This table covers 7 sheets that contain tellurium. For each of them it gives the energy above the bulk and work function. The values come from PBE+D3(BJ) calculations run in GPAW 26.7.0.

```
crystal,form,energy above the bulk (J/m²),work function (eV)
Pt3Te2,4 layers,0.81,3.78
TaIrTe4,2 layers,0.62,4.33
MoTe2,3 layers,0.62,4.47
IrTe2,single layer,1.12,4.88
NbAlTe4,2 layers,0.52,4.99
ScNbTe2Se2,single layer,0.48,5.03
ZrHf3TeSe7,2 layers,0.45,5.06
```

No crystal in the table exceeds the energy above the bulk of IrTe2, which is 1.12 J/m². None falls below that of ZrHf3TeSe7, which is 0.45 J/m². The table shows a tendency. A higher energy above the bulk usually comes with a smaller work function. IrTe2 does not fit this pattern when set beside TaIrTe4. Its energy above the bulk is higher, 1.12 J/m² against 0.62 J/m². Its work function is larger, 4.88 eV against 4.33 eV.